### Table of mean nearest-neighbour distance and density for crystals of space group Pnma

I calculated the mean nearest-neighbour distance and density of 10 crystals of space group Pnma with r2SCAN in GPAW, and the table below lists the results. I took the mean atomic mass from the formula, not from the calculations.

```
crystal  mean atomic mass (u)  mean nearest-neighbour distance (Å)  density (g/cm³)
CaH2                       14                                 2.29            1.974
CaTiO3                     27                                 2.04            4.026
NaZnF3                     29                                 2.08            4.162
VS                         42                                 2.33            5.049
ZrSi                       60                                 2.60            5.611
ZnAgF3                     46                                 2.10            6.153
TlPbBr3                   130                                 3.09            6.413
ZrTe                      109                                 2.88            7.367
RhGe                       88                                 2.47            9.599
Rh2Sn                     108                                 2.66           11.288
```

Of all rows, TlPbBr3 shows the largest mean nearest-neighbour distance, at 3.09 Å. The smallest mean nearest-neighbour distance belongs to CaTiO3, at 2.04 Å. On the whole the mean nearest-neighbour distance goes up with the mean atomic mass, with some exceptions. Compare NaZnF3 and CaH2. The mean atomic mass of NaZnF3 is higher (29 u against 14 u), and still its mean nearest-neighbour distance is smaller (2.08 Å against 2.29 Å).